Results for crystals that contain phosphorus: formation energy and density

Listed below are the formation energy and density of 16 crystals that contain phosphorus. All values were calculated at the RPBE level, with SIESTA used throughout.

| crystal | formation energy (eV/atom) | density (g/cm³) |
|---|---|---|
| B2SbP (P3m1) | 0.15 | 4.699 |
| In2SbP (P3m1) | -0.15 | 4.854 |
| In3SbAsP (P3m1) | -0.19 | 4.944 |
| ZnNiPCl (I-4m2) | -0.21 | 4.519 |
| Ga3SbAsP (P3m1) | -0.28 | 4.641 |
| Al2SbP (P3m1) | -0.33 | 3.314 |
| WP (WC type) | -0.35 | 11.985 |
| AlGa6InP8 (Pm) | -0.42 | 3.739 |
| MgNiPCl (I-4m2) | -0.44 | 3.363 |
| GaAlP2 (R3m) | -0.53 | 3.063 |
| Al3As2P (Cmc2_1) | -0.56 | 3.124 |
| NbP (P6_3/mmc) | -0.58 | 5.190 |
| Al2PN (R3m) | -0.65 | 2.636 |
| CaNiPCl (I-4m2) | -0.70 | 3.276 |
| Al2PN (P-4m2) | -0.71 | 2.675 |
| Al3PN2 (P3m1) | -0.81 | 2.829 |

Crystals with a higher density tend to have a higher formation energy as well. Not every pair fits. For NbP the density is 5.190 g/cm³ and the formation energy is -0.58 eV/atom. For Al2SbP they are 3.314 g/cm³ and -0.33 eV/atom. The formation energy of NbP is lower, although its density is higher. Among the crystals listed, the density is highest for WP, at 11.985 g/cm³, and lowest for Al2PN (R3m), at 2.636 g/cm³. When the crystals are divided according to whether they contain aluminium, mean densities of 3.054 g/cm³ (for the 7 that do) and 5.275 g/cm³ (for the others) are found.